Calculated volume per atom and minimum optical phonon frequency for crystals of space group P-6m2

Below you'll find the volume per atom and minimum optical phonon frequency of 7 crystals of space group P-6m2. Everything was calculated in SevenNet at the SevenNet-l3i5 level.

```
crystal    volume per atom (Å³)  min. optical phonon at Γ (cm⁻¹)
Al2CuAgO4                10.841                            53.73
Ta2AsP                   16.928                           122.30
TaV2C3                   11.741                            67.82
NbReB4                    9.504                          −185.54
Na2LiNbO4                13.262                           −94.50
SrTiN2                   15.706                          −579.64
TiCrN2                   10.666                            69.77
```

Between volume per atom and minimum optical phonon frequency there's no clear relation in this table.

Keep in mind what a negative entry means here. It is an imaginary phonon frequency, and it signals that the crystal is not stable in the form we computed.